Films that contain nitrogen: electron affinity, ionisation energy and minimum direct gap

Below, the table shows the electron affinity, ionisation energy and minimum direct gap of 6 films that contain nitrogen, as we calculate them with revPBE in SIESTA 5.4.2. We first relax all structures with PBEsol and then carry out the calculations on them.

```
crystal         crystal structure                   film  electron affinity (eV)  ionisation energy (eV)  minimum direct gap (eV)
BN(110)                         –  8 Å, B at the surface                   3.974                   6.451                    3.069
GaAlN2(11-20)                P3m1                  9.4 Å                   3.127                   5.612                    2.485
ScAlN2(11-20)                P3m1                  6.7 Å                   1.573                   4.025                    2.452
Na2LiN3O6(010)               Imm2                 15.4 Å                   2.610                   4.793                    2.310
Hf2SN2(11-20)            P6_3/mmc                  5.3 Å                   4.544                   5.985                    1.613
NaLiAsPN4(100)                I-4                 12.4 Å                   3.012                   4.199                    1.187
```

Of all the crystals here, Hf2SN2(11-20) shows the largest electron affinity, at 4.544 eV, while ScAlN2(11-20) shows the smallest electron affinity, at 1.573 eV. As a rule, the table shows a larger electron affinity for crystals whose ionisation energy is higher. Compared with Hf2SN2(11-20), BN(110) goes against the trend. It has a higher ionisation energy, 6.451 eV instead of 5.985 eV, and still its electron affinity of 3.974 eV is smaller than the 4.544 eV of Hf2SN2(11-20).